The table below lists the formation energy, volume per atom and density I have calculated so far for 20 crystals that contain mercury, using PBEsol in VASP. The mean atomic mass column is taken from the formulas and not from any of the runs.

| crystal | formation energy (eV/atom) | volume per atom (Å³) | mean atomic mass (u) | density (g/cm³) |
|---|---|---|---|---|
| Be5Hg2TeS6 (R3m) | −0.591 | 18.160 | 54.73 | 5.0 |
| Rb2MnHgF6 (Fm-3m) | −2.278 | 16.740 | 54.05 | 5.4 |
| ZnHgS2 (P-4m2) | −0.477 | 22.155 | 82.52 | 6.2 |
| CuAgHgSiTe4 (I-4) | −0.076 | 28.919 | 113.81 | 6.5 |
| Cu2HgPbSeS3 (Cc) | −0.215 | 22.400 | 88.75 | 6.6 |
| Cd3Hg3Te2SeS3 (P31m) | −0.295 | 28.708 | 114.11 | 6.6 |
| MgHg3Se2S2 (Cm) | −0.444 | 26.457 | 106.02 | 6.7 |
| HgCdTe2 (Cm) | −0.257 | 34.434 | 142.05 | 6.9 |
| TiHg4GeSe8 (C2) | −0.343 | 26.351 | 111.04 | 7.0 |
| NaHgSb (P4/nmm) | −0.220 | 27.170 | 115.11 | 7.0 |
| Hg3Pb3TeSe2S3 (P31m) | −0.179 | 31.530 | 133.76 | 7.0 |
| HgPbTeSe (P3m1) | −0.140 | 35.871 | 153.59 | 7.1 |
| MgHg7Se2S6 (P3m1) | −0.326 | 25.951 | 111.17 | 7.1 |
| Cd2Hg8TeSeS8 (Pm) | −0.246 | 26.539 | 114.63 | 7.2 |
| CdHg2Te3 (Imm2) | −0.220 | 34.480 | 149.40 | 7.2 |
| ZnHg3TeSe2S (Amm2) | −0.233 | 27.714 | 123.09 | 7.4 |
| HgS (wurtzite) | −0.173 | 25.539 | 116.33 | 7.6 |
| Hg2TeS (I-42d) | −0.147 | 29.717 | 140.21 | 7.8 |
| Hg2Pb2TeSe3 (Pm) | −0.277 | 31.077 | 147.51 | 7.9 |
| Ag2HgSi (F-43m) | 0.288 | 17.843 | 111.10 | 10.3 |

- Among these results, Rb2MnHgF6 has the smallest volume per atom (16.740 Å³) and HgPbTeSe the largest volume per atom (35.871 Å³).
- On the whole, a higher mean atomic mass is mostly found in the crystals whose volume per atom is larger.
- I note an exception in CuAgHgSiTe4 compared with HgS: its volume per atom is larger (28.919 Å³ versus 25.539 Å³), while its mean atomic mass is lower (113.81 u versus 116.33 u).
- I see a further case with Cu2HgPbSeS3 and Ag2HgSi: Cu2HgPbSeS3 has the larger volume per atom (22.400 Å³, compared with 17.843 Å³ for Ag2HgSi), but its mean atomic mass is lower, at 88.75 u against 111.10 u.
- Be5Hg2TeS6 and Ag2HgSi have nearly the same volume per atom (18.160 Å³ and 17.843 Å³), yet their mean atomic mass differs clearly, at 54.73 u against 111.10 u.